Table of mean nearest-neighbour distance, ionisation energy and electron affinity, films that contain zinc

The table lists 17 films that contain zinc with their mean nearest-neighbour distance, ionisation energy and electron affinity, calculated with PBE in GPAW 26.7.0.

| crystal | crystal structure | film | mean nearest-neighbour distance (Å) | ionisation energy (eV) | electron affinity (eV) |
|---|---|---|---|---|---|
| Zn2SeS(11-20) | P3m1 | 5.9 Å | 2.33 | 6.09 | 3.59 |
| ZnCdSeS(11-20) | P3m1 | 8.2 Å | 2.41 | 6.00 | 4.10 |
| MgZn2SeS2(100) | I-4m2 | 8.0 Å | 2.35 | 6.00 | 3.70 |
| MgZnSe2(11-20) | P3m1 | 8.3 Å | 2.46 | 5.98 | 3.69 |
| MgZnTe2(100) | Pmn2_1 | 4.5 Å | 2.63 | 5.82 | 2.98 |
| ZnSe(110) | zinc blende | 6.1 Å | 2.43 | 5.71 | 3.79 |
| Zn4TeSeS2(010) | Cm | 10.1 Å | 2.38 | 5.68 | 3.77 |
| Zn3Te2Se(11-20) | P3m1 | 4.3 Å | 2.50 | 5.54 | 3.18 |
| ZnTe(11-20) | wurtzite | 6.5 Å | 2.61 | 5.49 | 3.43 |
| ZnCdTe2(11-20) | P3m1 | 6.7 Å | 2.67 | 5.48 | 3.57 |
| ZnCd2Te3(100) | I-4m2 | 6.8 Å | 2.73 | 5.23 | 3.75 |
| ZnO(001) | rock salt | 10.8 Å | 2.15 | 5.18 | 4.50 |
| ZnGeSeC(11-20) | R3m | 7.1 Å | 2.08 | 4.92 | 4.27 |
| CaZn2As2(11-20) | P-3m1 | 4.2 Å | 2.57 | 4.65 | 3.14 |
| MgZnCdO3(001) | – | 9 Å, Cd at the surface | 2.13 | 4.48 | 4.28 |
| Zn2Si2BiAsP2(11-20) | – | 8 Å, Bi at the surface | 2.38 | 4.13 | 4.05 |
| NaZnSb(100) | P4/nmm | 6.7 Å | 2.84 | 3.60 | 3.48 |

Crystals with a larger electron affinity mostly have a smaller mean nearest-neighbour distance. ZnSe(110) and Zn2SeS(11-20) run against this. ZnSe(110) has the larger electron affinity (3.79 eV against 3.59 eV), but its mean nearest-neighbour distance, 2.43 Å, is larger than the 2.33 Å of Zn2SeS(11-20). A further exception is found for ZnCd2Te3(100) and Zn3Te2Se(11-20): ZnCd2Te3(100) has the larger electron affinity (3.75 eV against 3.18 eV), yet its mean nearest-neighbour distance is larger than that of Zn3Te2Se(11-20) (2.73 Å against 2.50 Å). Of all entries, the mean nearest-neighbour distance is largest for NaZnSb(100), at 2.84 Å, and smallest for ZnGeSeC(11-20), at 2.08 Å.